**Calculated formation energy and mean nearest-neighbour distance of crystals of space group Amm2 that contain tin**

The table below lists the formation energy and mean nearest-neighbour distance of 7 crystals of space group Amm2 that contain tin, as calculated with PBEsol in VASP.

<table>
<tr><th>crystal</th><th>formation energy (eV/atom)</th><th>mean nearest-neighbour distance (Å)</th></tr>
<tr><td>Ca2TiSnO6</td><td>-2.71</td><td>1.9955</td></tr>
<tr><td>InAg7Au2Sn2</td><td>0.03</td><td>2.8791</td></tr>
<tr><td>Sr2ZrSnO6</td><td>-2.85</td><td>2.1886</td></tr>
<tr><td>In5Ni3Sn3Sb</td><td>-0.11</td><td>2.6602</td></tr>
<tr><td>InAgSn</td><td>-0.01</td><td>2.9809</td></tr>
<tr><td>GeSnPb6</td><td>0.10</td><td>3.0837</td></tr>
<tr><td>Ni3Au3Sn2</td><td>-0.02</td><td>2.6698</td></tr>
</table>

The highest formation energy in the table belongs to GeSnPb6, at 0.10 eV/atom, and the lowest to Sr2ZrSnO6, at -2.85 eV/atom. As a rule, though not always, the crystals whose mean nearest-neighbour distance is larger are also those whose formation energy is higher. Compare Sr2ZrSnO6 with Ca2TiSnO6. The mean nearest-neighbour distance of Sr2ZrSnO6 is 2.1886 Å, that of Ca2TiSnO6 1.9955 Å, and yet the formation energy of Sr2ZrSnO6 (-2.85 eV/atom) is lower than that of Ca2TiSnO6 (-2.71 eV/atom).